### On the mean nearest-neighbour distance and surface energy of films that contain niobium

In this table you will find 11 films that contain niobium. I computed their mean nearest-neighbour distance and surface energy with r2SCAN, running VASP.

```
crystal         crystal structure    film  mean nearest-neighbour distance (Å)  surface energy (J/m²)
TaNbAs4(010)                   Cm   6.7 Å                                 2.55                    1.7
NbAlN2(11-20)                R-3m   7.2 Å                                 2.00                    2.9
NbAs2(100)                   C2/m  12.2 Å                                 2.62                    1.5
HfNb2MoC4(010)               C2/m   7.9 Å                                 2.12                    3.1
TiNbSi3Ge(100)                 C2   6.3 Å                                 2.56                    1.9
NbCrO4(100)                 I-4m2   7.7 Å                                 1.90                    0.9
Nb2O5(010)                   Pmmn   6.4 Å                                 1.87                    0.8
Ba2YNbO6(110)               Fm-3m   8.9 Å                                 2.15                    1.4
ZrNb2CN2(010)                Immm   9.0 Å                                 2.19                    1.5
NbN(110)                   I4_1md   7.1 Å                                 2.13                    3.0
Nb3Al8(100)                  C2/m  13.8 Å                                 2.70                    2.0
```

Here mean nearest-neighbour distance and surface energy do not follow each other in any obvious way. A near match in mean nearest-neighbour distance, 2.12 Å for HfNb2MoC4(010) and 2.15 Å for Ba2YNbO6(110), does not carry over to the surface energy, which is 3.1 J/m² and 1.4 J/m².